### Computed surface energy and mean nearest-neighbour distance of films with (110) faces

Below are surface energy and mean nearest-neighbour distance of 19 films with (110) faces. They come from SevenNet-l3i5 calculations run in SevenNet.

| crystal | crystal structure | film | surface energy (J/m²) | mean nearest-neighbour distance (Å) |
|---|---|---|---|---|
| InSb(110) | zinc blende | 4.6 Å | 0.26 | 2.8367 |
| VAu4(110) | I4/m | 13.8 Å | 0.85 | 2.7970 |
| TiZn(110) | CsCl type | 11.0 Å | 1.40 | 2.6983 |
| AlSb(110) | zinc blende | 17.4 Å | 0.47 | 2.6753 |
| HgSe(110) | zinc blende | 11.1 Å | 0.13 | 2.6624 |
| CdSe(110) | zinc blende | 6.6 Å | 0.30 | 2.6355 |
| ZnRu2Ge(110) | P4/mmm | 8.4 Å | 1.48 | 2.6332 |
| NiRu(110) | P4/mmm | 9.1 Å | 2.24 | 2.5716 |
| TiCo2Sn(110) | Heusler | 6.4 Å | 1.31 | 2.5284 |
| HfNiGe(110) | half-Heusler | 8.2 Å | 1.56 | 2.5099 |
| CoNiPd2(110) | Pmm2 | 10.6 Å | 1.28 | 2.5020 |
| FeCu3(110) | P4/mmm | 7.2 Å | 1.67 | 2.4878 |
| CoNiRuGe6(110) | Imm2 | 6.6 Å | 0.78 | 2.4241 |
| Pb2ClOF(110) | Cmme | 8.0 Å | 0.33 | 2.4084 |
| Ba2CaMoO6(110) | Fm-3m | 8.9 Å | 0.86 | 2.1489 |
| Ti2N(110) | I4_1/amd | 5.8 Å | 1.97 | 1.9817 |
| BP(110) | zinc blende | 11.2 Å | 1.56 | 1.9341 |
| AgIO4(110) | I-42m | 7.4 Å | 0.03 | 1.8893 |
| YPO4(110) | I4_1/amd | 12.2 Å | 0.84 | 1.6822 |

The mean nearest-neighbour distance ranges from 1.6822 Å for YPO4(110) to 2.8367 Å for InSb(110). No clear pattern links the mean nearest-neighbour distance to the surface energy in this set. The mean nearest-neighbour distance hardly separates NiRu(110) (2.5716 Å) from TiCo2Sn(110) (2.5284 Å). The surface energy does, at 2.24 J/m² and 1.31 J/m².